Calculated volume per atom, band gap and density of crystals of space group R-3m

In the following table, 9 crystals of space group R-3m are compared by their volume per atom, band gap and density, each value calculated with HSE06+D3 in VASP 6.6.1.

| crystal | volume per atom (Å³) | band gap (eV) | density (g/cm³) |
|---|---|---|---|
| Sb2Te3 | 32.1 | 0.4 | 6.5 |
| GaSe | 25.2 | 1.8 | 4.9 |
| Bi2TeS2 | 29.2 | 1.9 | 6.9 |
| GaS | 22.1 | 2.6 | 3.8 |
| ZrHf3S8 | 23.3 | 1.8 | 5.2 |
| HfS2 | 23.2 | 1.9 | 5.8 |
| Sc2Te2S | 26.2 | 0.6 | 4.8 |
| ZrSe2 | 26.7 | 0.9 | 5.2 |
| GaTe | 31.0 | 0.9 | 5.3 |

Among these crystals, the largest band gap belongs to GaS (2.6 eV) and the smallest band gap to Sb2Te3 (0.4 eV). In most cases, a crystal with a larger volume per atom has a smaller band gap. Compared with GaSe, Bi2TeS2 has the larger volume per atom (29.2 Å³ against 25.2 Å³). Even so, its band gap is larger: 1.9 eV against 1.8 eV. Averaged over the 4 crystals that contain tellurium, the band gap is 0.9 eV. For the remaining crystals the mean is 1.8 eV. Along the series GaS 2.6 eV, GaSe 1.8 eV, GaTe 0.9 eV, in which one element moves down its group, the band gap falls at each step.